The table below lists the estimated Vickers hardness and longitudinal speed of sound of 7 crystals of three elements. I calculate all values with vdW-DF-cx in SIESTA.

```
crystal   structure  estimated Vickers hardness (GPa)  longitudinal speed of sound (km/s)
InB3N4        P-43m                             22.67                                9.49
GaAlN2         P3m1                             16.64                                8.50
AlGa2As3      I-4m2                              6.03                                5.12
Al2SbAs       P-4m2                              4.91                                5.11
AlGa2Sb3      I-4m2                              4.41                                4.26
In2AsP        P-4m2                              4.04                                4.32
In2SbP        P-4m2                              3.49                                3.96
```

I see a tendency for the longitudinal speed of sound to be higher in crystals whose estimated Vickers hardness is higher. AlGa2Sb3 and In2AsP go against this: AlGa2Sb3 has the higher estimated Vickers hardness (4.41 GPa against 4.04 GPa), yet its longitudinal speed of sound is lower, 4.26 km/s against 4.32 km/s. Averaged over the crystals that contain antimony, 3 in all, the longitudinal speed of sound is 4.44 km/s. For the rest it is 6.86 km/s. The longitudinal speed of sound ranges from 3.96 km/s for In2SbP up to 9.49 km/s for InB3N4.